## Mean nearest-neighbour distance and density across crystals of three elements

The rows hold 13 crystals of three elements. Their mean nearest-neighbour distance and density are calculated values, obtained with PET-MAD-S 1.6 in UPET. Unlike the other values, mean atomic mass is taken directly from the formula.

```
crystal,structure,mean atomic mass (u),mean nearest-neighbour distance (Å),density (g/cm³)
YSc2F9,Cmmm,29,2.03,2.7
ZnGeN2,P2_1/c,42,1.89,5.8
BeInN,Cmce,46,1.89,5.6
Ta2VB6,R-3m,53,1.95,10.1
TiTaC2,R-3m,63,2.19,9.9
Ga5As4P,R3m,68,2.42,5.1
CuBiCl4,R-3m,69,2.43,4.8
Ba2HfO4,I4/mmm,74,2.25,7.4
Zr4As4C,I4/mmm,75,2.52,4.8
Mg2AsTe2,P6_3/mmc,76,2.84,4.9
Hf4CN3,Pm-3m,96,2.28,13.5
K2AuSb,Cmcm,99,3.10,4.8
Ga3Bi2P,Imm2,110,2.50,6.6
```

Where the mean atomic mass is higher, the mean nearest-neighbour distance is mostly larger too. Exceptions exist. Take BeInN: its mean atomic mass, 46 u, is higher than that of YSc2F9, 29 u. Yet its mean nearest-neighbour distance, 1.89 Å, is smaller than that of YSc2F9, 2.03 Å.